# Surface energy and mean nearest-neighbour distance of films with (110) faces

The surface energy and mean nearest-neighbour distance of 8 films with (110) faces were calculated with PET-OMat-S in UPET, and the results are collected in the following table.

```
crystal       crystal structure    film  surface energy (J/m²)  mean nearest-neighbour distance (Å)
CdSe(110)           zinc blende   6.5 Å                  0.291                                 2.64
InSb(110)           zinc blende   9.4 Å                  0.348                                 2.86
CdS(110)            zinc blende  10.3 Å                  0.357                                 2.52
LiPb(110)             CsCl type   5.0 Å                  0.372                                 3.04
GaAlP2(110)              Pmc2_1  10.0 Å                  0.718                                 2.34
AlCu(110)                P4/mmm   8.2 Å                  1.218                                 2.59
TiVMnCo(110)               P4mm   4.1 Å                  2.267                                 2.30
TaC(110)              rock salt   9.5 Å                  2.855                                 2.17
```

- No crystal in the table exceeds the mean nearest-neighbour distance of LiPb(110) (3.04 Å), and none falls below that of TaC(110) (2.17 Å).
- Mean nearest-neighbour distance and surface energy are negatively correlated in this set: crystals whose mean nearest-neighbour distance is larger mostly have a lower surface energy.
- One exception concerns LiPb(110) and CdSe(110). The mean nearest-neighbour distance is larger for LiPb(110) (3.04 Å) than for CdSe(110) (2.64 Å), whereas the surface energy is higher for LiPb(110) (0.372 J/m²) than for CdSe(110) (0.291 J/m²).